# Table of mean nearest-neighbour distance, work function and surface energy for films that contain hafnium

The table below lists the mean nearest-neighbour distance, work function and surface energy of 7 films that contain hafnium. All values were calculated with r2SCAN in GPAW.

| crystal | crystal structure | film | mean nearest-neighbour distance (Å) | work function (eV) | surface energy (J/m²) |
|---|---|---|---|---|---|
| Hf2Ge(101) | I4/mcm | 4.1 Å | 2.78 | 3.712 | 2.07 |
| Hf3Si2(100) | P4/mbm | 10.5 Å | 2.61 | 3.836 | 2.49 |
| HfVSi(100) | P4/nmm | 9.1 Å | 2.57 | 4.138 | 2.76 |
| HfSe(11-20) | WC type | 3.5 Å | 2.71 | 4.149 | 1.23 |
| HfReSi(10-10) | P-62m | 12.0 Å | 2.56 | 4.248 | 2.98 |
| HfTa2Ge6(001) | C222 | 20.5 Å | 2.67 | 4.263 | 2.04 |
| HfSiSe(100) | P4/nmm | 9.0 Å | 2.65 | 4.683 | 1.70 |

Of the crystals listed, HfReSi(10-10) has the highest surface energy, at 2.98 J/m², and HfSe(11-20) has the lowest surface energy, at 1.23 J/m². As a rule, crystals with a higher surface energy have a smaller mean nearest-neighbour distance, though the tendency is not strict. Hf2Ge(101) and HfSiSe(100) show an exception. The surface energy is higher for Hf2Ge(101) (2.07 J/m², against 1.70 J/m² for HfSiSe(100)), yet the mean nearest-neighbour distance of Hf2Ge(101) is larger: 2.78 Å against 2.65 Å. The 4 crystals that contain silicon have a mean surface energy of 2.48 J/m². For the others the mean is 1.78 J/m².